# Computed change in volume per atom, distance to the site's neighbours and substitution energy across point defects in crystals that contain palladium

Calculations with PBE in GPAW gave the change in volume per atom, distance to the site's neighbours and substitution energy shown here. The set covers 10 point defects in crystals that contain palladium.

| crystal | crystal structure | defect | change in volume (%) | mean distance to neighbours (Å) | substitution energy (eV) |
|---|---|---|---|---|---|
| LiPd2Sn | Heusler | Au-doped, cell of 32 atoms | 0.95 | 2.78 | 0.6 |
| CaPdBr6 | R-3 | Pt-doped, cell of 32 atoms | 0.22 | 2.51 | -0.3 |
| PdIrGe | P4/nmm | Ga-doped, cell of 24 atoms | -0.08 | 2.54 | 0.2 |
| LiGa2Pd | Heusler | Pb-doped, cell of 32 atoms | 3.03 | 2.82 | 1.1 |
| LiPd3 | Cu3Au type | In-doped, cell of 32 atoms | 1.76 | 2.81 | -0.5 |
| Li4Ga2PdPt | R3m | Ge-doped, cell of 32 atoms | -0.20 | 2.61 | 0.0 |
| PdSe2 | Pa-3 | Te-doped, cell of 24 atoms | 1.37 | 2.66 | 0.0 |
| BaNaPdH3 | P6_3/mmc | Sr-doped, cell of 36 atoms | 1.81 | 2.58 | 0.0 |
| BePdF6 | R-3 | Cu-doped, cell of 32 atoms | -0.09 | 1.97 | 1.2 |
| HfPdSi | Pnma | Sb-doped, cell of 24 atoms | 2.66 | 2.80 | 1.2 |

A larger distance to the site's neighbours usually goes with a larger change in volume per atom in this table. Not all pairs follow the trend. Au-doped LiPd2Sn has a larger distance to the site's neighbours than Sr-doped BaNaPdH3 (2.78 Å vs. 2.58 Å). Its change in volume per atom is smaller, though: 0.95 % vs. 1.81 %. The change in volume per atom spans from -0.20 % for Ge-doped Li4Ga2PdPt to 3.03 % for Pb-doped LiGa2Pd. Au-doped LiPd2Sn and Sb-doped HfPdSi have nearly the same distance to the site's neighbours, 2.78 Å and 2.80 Å. Their change in volume per atom differs clearly: 0.95 % against 2.66 %.